**Crystals of 5 elements: volume per atom, band gap and density**

Listed are 10 crystals of 5 elements and their volume per atom, band gap and density. The calculations used PBE and were carried out in VASP.

```json
[
  {"crystal": "TaWMo2As2P2 (Pmm2)", "volume per atom (Å³)": 15.77, "band gap (eV)": 0.000, "density (g/cm³)": 10.11},
  {"crystal": "ZrHfAlAsTe2 (P-4m2)", "volume per atom (Å³)": 21.86, "band gap (eV)": 0.000, "density (g/cm³)": 7.93},
  {"crystal": "Hg2Sn2TeSeS2 (Pmm2)", "volume per atom (Å³)": 26.31, "band gap (eV)": 0.000, "density (g/cm³)": 7.17},
  {"crystal": "YScGaInN4 (Pmm2)", "volume per atom (Å³)": 12.31, "band gap (eV)": 1.571, "density (g/cm³)": 6.32},
  {"crystal": "BaCaZrSnO6 (F-43m)", "volume per atom (Å³)": 14.36, "band gap (eV)": 3.776, "density (g/cm³)": 5.59},
  {"crystal": "KNaTaNbO6 (Pmm2)", "volume per atom (Å³)": 12.93, "band gap (eV)": 1.878, "density (g/cm³)": 5.55},
  {"crystal": "BaPbBiSbS6 (Cm)", "volume per atom (Å³)": 27.08, "band gap (eV)": 0.000, "density (g/cm³)": 5.32},
  {"crystal": "NaLaMgMoO6 (F-43m)", "volume per atom (Å³)": 12.20, "band gap (eV)": 1.925, "density (g/cm³)": 5.15},
  {"crystal": "Zn3CdTeSe2S (Cmm2)", "volume per atom (Å³)": 25.57, "band gap (eV)": 0.789, "density (g/cm³)": 5.08},
  {"crystal": "Zn6Cd2Te2SeS5 (Cmm2)", "volume per atom (Å³)": 24.23, "band gap (eV)": 0.840, "density (g/cm³)": 4.76}
]
```

The volume per atom mostly runs against the band gap. A larger band gap usually comes with a smaller volume per atom. Not every crystal fits. Zn3CdTeSe2S has the larger band gap (0.789 eV, against 0.000 eV for TaWMo2As2P2) but the larger volume per atom (25.57 Å³, against 15.77 Å³).

The tendency also fails for BaCaZrSnO6 and YScGaInN4. With 3.776 eV against 1.571 eV, BaCaZrSnO6 has the larger band gap, but its volume per atom is larger: 14.36 Å³ compared with 12.31 Å³ for YScGaInN4. Splitting the table helps here. The 3 crystals that contain oxygen have a mean band gap of 2.526 eV, the others one of 0.457 eV.

PBE typically overestimates volumes slightly. As a result, the densities are slightly lower than measured.